This table gives the minimum optical phonon frequency, elastic constant C12 and shear modulus of 15 crystals of space group R3. Every value was computed with PET-MAD-S 1.6 using UPET 0.3.1.

```
crystal     min. optical phonon at Γ (cm⁻¹)  C12 (GPa)  shear modulus (GPa)
Ga2BN3                               162.02        156               138.20
MgCdGe2O6                            137.43        151                81.00
Ru4Si3Ge                             125.21        111                69.37
Ru4SiGe3                             108.38        109                68.08
MgCdSn2O6                            121.28        139                66.58
Cd2SiGeO6                            120.21        156                64.75
InB2P3                               102.36         56                57.02
Ga7As3P4                              87.31         41                44.96
Ga7As6P                               84.07         37                41.22
Pt4Bi7Sb                              42.76         68                35.30
ZrCdAu6Se6                            27.72         24                15.01
Pt4Pb7Sb                              15.85         69                12.72
Ag3SCl                                37.89         38                 7.95
K6NbAsSe8                             20.41         15                 5.99
K6NbVSe8                              19.74         17                 5.12
```

Sorting by minimum optical phonon frequency shows a tendency: the higher the minimum optical phonon frequency, the higher the shear modulus, with some departures. Consider K6NbAsSe8 and Pt4Pb7Sb. Although the minimum optical phonon frequency of K6NbAsSe8 is higher (20.41 cm⁻¹ against 15.85 cm⁻¹), its shear modulus is lower: 5.99 GPa against 12.72 GPa. Among all entries, Ga2BN3 shows the highest shear modulus (138.20 GPa) and K6NbVSe8 the lowest (5.12 GPa).